**Outward shift of the neighbours, maximum shift of a host atom and defect formation energy across point defects in crystals that contain gallium**

We calculated the outward shift of the neighbours, maximum shift of a host atom and defect formation energy for 8 point defects in crystals that contain gallium, using PBEsol in Quantum ESPRESSO, and collected the results in the table that follows.

| crystal | crystal structure | defect | mean outward shift of neighbours (Å) | max. shift of a host atom (Å) | defect formation energy (eV) |
|---|---|---|---|---|---|
| MnGaCo2 | Heusler | Ga-on-Co antisite, cell of 32 atoms | 0.06 | 0.082 | 0.8 |
| Al2GaInO6 | Cm | Al vacancy (4-fold site), cell of 29 atoms | 0.29 | 0.586 | 12.2 |
| ScGa2InO6 | R3 | O vacancy (site 2 of 2), cell of 39 atoms | -0.07 | 0.528 | 4.2 |
| AlGaIn2O6 | P-6m2 | O vacancy (next to 1 Ga and 3 In), cell of 29 atoms | -0.03 | 0.153 | 4.5 |
| GaAlN2 | P-4m2 | Ga-on-Al antisite, cell of 32 atoms | 0.05 | 0.048 | 1.8 |
| GaP | rock salt | P-on-Ga antisite, cell of 32 atoms | -0.12 | 0.122 | 0.4 |
| Ga4As3P | Cm | P-on-As antisite (site 3 of 3), cell of 32 atoms | -0.06 | 0.077 | -0.2 |
| Ga3InN4 | P3m1 | Ga vacancy (site 2 of 3), cell of 31 atoms | 0.16 | 0.230 | 7.4 |

If you run down the column, the Al vacancy in Al2GaInO6 has the highest defect formation energy at 12.2 eV, and the P-on-As antisite in Ga4As3P has the lowest at -0.2 eV. The defect formation energy and the maximum shift of a host atom go the same way on the whole, in that the higher the one, the larger the other, as a rule rather than without fail. Compare the Ga-on-Al antisite in GaAlN2 with the P-on-Ga antisite in GaP. The defect formation energy is higher for the Ga-on-Al antisite in GaAlN2 (1.8 eV against 0.4 eV), but the maximum shift of a host atom of the Ga-on-Al antisite in GaAlN2 is smaller (0.048 Å against 0.122 Å).

These are neutral defects, and each energy is for atoms exchanged with the pure elements.